We use CP2K with rev-vdW-DF2 to calculate the density of states near the Fermi level, mean nearest-neighbour distance and longitudinal speed of sound of 10 crystals of two elements. The table shows the results.

\begin{tabular}{lrrrr}
\hline
crystal & structure & DOS within 0.2 eV of the Fermi level (states/eV per atom) & mean nearest-neighbour distance (Å) & longitudinal speed of sound (km/s) \\
\hline
NbN & WC type & 0.12 & 2.2381 & 8.66 \\
Cu3Pt & Cu3Au type & 0.43 & 2.6353 & 4.46 \\
CaAl2 & cubic Laves & 0.47 & 2.9926 & 6.62 \\
RuBi2 & Pnnm & 0.29 & 2.7650 & 3.78 \\
LaH2 & fluorite & 0.29 & 2.4428 & 4.70 \\
Al2Cu & antifluorite & 0.28 & 2.5048 & 6.42 \\
Ag3Au & P4/mmm & 0.29 & 2.8959 & 3.54 \\
LaZn & CsCl type & 1.02 & 3.2571 & 3.63 \\
PtPb & NiAs type & 0.52 & 2.8434 & 3.08 \\
NbB2 & P6/mmm & 0.34 & 2.0085 & 9.01 \\
\hline
\end{tabular}

Of all the crystals here, NbB2 shows the highest longitudinal speed of sound, at 9.01 km/s, while PtPb shows the lowest longitudinal speed of sound, at 3.08 km/s. Crystals with a larger mean nearest-neighbour distance tend to have a lower longitudinal speed of sound. CaAl2 does not follow this trend. Its mean nearest-neighbour distance is larger than that of Cu3Pt (2.9926 Å against 2.6353 Å), but its longitudinal speed of sound is higher (6.62 km/s against 4.46 km/s).